For 11 crystals of space group R3 that contain sulfur, the effective hole mass and band gap below were calculated with PBE using GPAW.

```
crystal	hole mass (mₑ)	band gap (eV)
Li3SI	0.77	3.55
Al3GaS6	0.65	1.87
K3SI	1.72	1.78
LuAl2GaS6	0.95	1.76
ScAl2GaS6	0.87	1.71
ScAl3Ga4S12	1.07	1.27
Sc2AlGaS6	0.67	1.07
Mg2ZrTiS6	0.65	1.07
Na2TaNbS6	0.93	0.96
NaLiNbVS6	0.87	0.71
Ag3SI	1.25	0.50
```

The band gap is largest for Li3SI and smallest for Ag3SI, at 3.55 eV and 0.50 eV. The effective hole mass shows no clear dependence on the band gap in these data.

With PBE, calculated band gaps are usually smaller than those measured. These calculations say nothing about whether every crystal listed can be made. Some of them exist only on paper.